### Single layers that contain tellurium: band gap, ionisation energy and electron affinity

Calculations with LDA in PySCF 2.15.1 give the band gap, ionisation energy and electron affinity for the 8 single layers that contain tellurium in the table below. We did not relax the structures with the same method: that step had already been done with PBEsol.

```
crystal         band gap (eV)  ionisation energy (eV)  electron affinity (eV)
Ge4TeSe3                0.790                   4.400                    3.61
PtTe2                   0.788                   4.917                    4.13
BiSb3Te6                0.737                   5.230                    4.49
Bi3Sb3Te2Se3S4          0.665                   5.825                    5.16
GeSnBi4Te8              0.622                   5.083                    4.46
Sn4TeSe3                0.582                   4.359                    3.78
Ge8Te4Se3S              0.542                   4.332                    3.79
Ge2TeSe                 0.507                   4.307                    3.80
```

Of all the crystals in the table, Bi3Sb3Te2Se3S4 has the highest ionisation energy, 5.825 eV, and Ge2TeSe the lowest, 4.307 eV. There is a tendency for the electron affinity and the ionisation energy to rise together: crystals with a larger electron affinity usually have a higher ionisation energy. Ge2TeSe and Ge4TeSe3 go against this. Although Ge2TeSe has the larger electron affinity of the two (3.80 eV and 3.61 eV), its ionisation energy of 4.307 eV is lower than the 4.400 eV of Ge4TeSe3. Splitting the table in two, we find a mean ionisation energy of 5.379 eV for the 3 crystals that contain bismuth and of 4.463 eV for the rest.